Crystals that contain rhodium: bulk modulus, maximum zone-centre phonon frequency without LO shift, mean nearest-neighbour distance and Young's modulus

Table contents: bulk modulus, maximum zone-centre phonon frequency without LO shift, mean nearest-neighbour distance and Young's modulus of 19 crystals that contain rhodium, from SevenNet-l3i5 calculations performed with SevenNet. The synthesisability of these crystals is outside the scope of such calculations. Some have not been prepared and are known only theoretically.

```
crystal        structure  bulk modulus (GPa)  max. phonon at Γ, no LO shift (cm⁻¹)  mean nearest-neighbour distance (Å)  Young's modulus (GPa)
Al2Co3Rh3          P-6m2                 187                                 309.8                                2.597                  139.6
Al8CoRh2IrRu4       Cmmm                 217                                 413.8                                2.583                  190.9
Rh2Ru3              C2/m                 277                                 246.8                                2.654                  199.7
Al4CoNi2Rh          Pmmm                 171                                 355.0                                2.516                  136.9
Rh3Si2Se2           R-3m                 119                                 330.9                                2.437                  137.2
PtRhRu2           I4/mmm                 280                                 195.0                                2.722                  244.9
MnAl4NiRh2          Cmmm                 156                                 373.6                                2.560                  139.5
TaPd3Rh5            Imm2                 225                                 189.7                                2.704                  158.9
RhRu3               Pmmn                 285                                 230.2                                2.660                  205.6
CoPd2Rh             C2/m                 196                                 235.6                                2.683                  179.5
Co3RhRu4            Pmm2                 255                                 296.9                                2.589                  201.7
Zr3Al3PdRh2        P-62m                 137                                 300.4                                2.707                   66.3
AlCuRh2           P4/mmm                 180                                 274.4                                2.590                  199.0
CoAu2Rh             C2/m                 183                                 212.6                                2.698                  110.8
RhRu11              Pmm2                 301                                 236.3                                2.659                  223.1
TaCo2Rh           P4/mmm                 218                                 227.3                                2.619                  162.1
EuAl9PdRh          P-6m2                  80                                 452.1                                2.616                   58.7
Cu2PtRh              R3m                 195                                 242.3                                2.605                  164.8
Al4CuRh             I422                 120                                 351.2                                2.564                   61.1
```

In most cases the mean nearest-neighbour distance is smaller where the maximum zone-centre phonon frequency without LO shift is higher. Compared with TaCo2Rh, Zr3Al3PdRh2 has a higher maximum zone-centre phonon frequency without LO shift (300.4 cm⁻¹ against 227.3 cm⁻¹), while its mean nearest-neighbour distance is larger (2.707 Å against 2.619 Å). A second exception is EuAl9PdRh against Rh3Si2Se2: the maximum zone-centre phonon frequency without LO shift of EuAl9PdRh is higher (452.1 cm⁻¹ against 330.9 cm⁻¹), yet its mean nearest-neighbour distance is larger (2.616 Å against 2.437 Å). PtRhRu2 has the largest mean nearest-neighbour distance in the table (2.722 Å), and Rh3Si2Se2 has the smallest mean nearest-neighbour distance (2.437 Å).